**Summary of band gap and formation energy for crystals of space group P321**

The table lists the band gap and formation energy of 13 crystals of space group P321, calculated with PBE in GPAW. The mean atomic mass was derived from the formula rather than computed.

| crystal | band gap (eV) | formation energy (eV/atom) | mean atomic mass (u) |
|---|---|---|---|
| Hg3WPb3Sb2O14 | 1.8 | -1.0920 | 82 |
| Cd3WPb3Sb2O14 | 2.3 | -1.3203 | 70 |
| Na3Sc3Ag6As4P2 | 0.0 | -0.5465 | 67 |
| Fe4Co3Ni3Pd2 | 0.0 | 0.0412 | 66 |
| NaScAg2AsP | 0.0 | -0.5413 | 65 |
| Zn3WPb3Sb2O14 | 2.4 | -1.4136 | 64 |
| Mg3WPb3Sb2O14 | 2.6 | -1.7657 | 59 |
| Ba3Zn3As2TeO14 | 2.4 | -1.8445 | 48 |
| Ba3Zn3P2TeO14 | 2.9 | -2.1778 | 44 |
| ZrTiO2 | 0.0 | -2.5804 | 43 |
| SnSiO4 | 2.2 | -1.9627 | 35 |
| ZrSiO4 | 4.7 | -2.9160 | 31 |
| TiSiO4 | 3.6 | -2.8238 | 23 |

Where the formation energy was higher, the mean atomic mass was usually higher too. Fe4Co3Ni3Pd2 and Hg3WPb3Sb2O14 went against this. Fe4Co3Ni3Pd2 had the higher formation energy, 0.0412 eV/atom against -1.0920 eV/atom, but its mean atomic mass, 66 u, was lower than the 82 u of Hg3WPb3Sb2O14. The mean formation energy was -1.9897 eV/atom for the 10 crystals that contain oxygen, against -0.3489 eV/atom for the rest. The formation energy increased steadily along Zn3WPb3Sb2O14 -1.4136 eV/atom, Cd3WPb3Sb2O14 -1.3203 eV/atom, Hg3WPb3Sb2O14 -1.0920 eV/atom, where only one element changed down its group. At the top of the range in formation energy stood Fe4Co3Ni3Pd2 with 0.0412 eV/atom, and at the bottom ZrSiO4 with -2.9160 eV/atom.